Calculations with PBEsol in GPAW gave the band gap and effective hole mass of 9 crystals of space group Cmmm shown in the table. The column for mean atomic mass is computed from the formula alone.

```
crystal     mean atomic mass (u)  band gap (eV)  hole mass (mₑ)
Ca8Bi4SO                   86.04          0.806             0.2
Mg3PbSe2S2                 62.77          1.127             0.5
LaNbO4                     49.30          1.983             1.3
Mg4TeSeS2                  45.99          0.989             0.3
ZrSnO4                     45.66          2.200             1.7
ZrGeO4                     37.98          1.339             1.7
SiGe2SnO8                  35.00          1.756             1.4
ZrTiO4                     33.85          2.141             2.0
ZrSiO4                     30.55          1.444             1.7
```

In most cases, the higher the mean atomic mass, the smaller the effective hole mass. One exception: mean atomic mass is 45.66 u for ZrSnO4 and 35.00 u for SiGe2SnO8, while effective hole mass is 1.7 mₑ for ZrSnO4 and 1.4 mₑ for SiGe2SnO8, so the effective hole mass of ZrSnO4 is larger despite its higher mean atomic mass. Effective hole mass ranges from 0.2 mₑ for Ca8Bi4SO to 2.0 mₑ for ZrTiO4. Mg4TeSeS2 and ZrSnO4 have nearly the same mean atomic mass (45.99 u and 45.66 u) but clearly different effective hole mass (0.3 mₑ and 1.7 mₑ).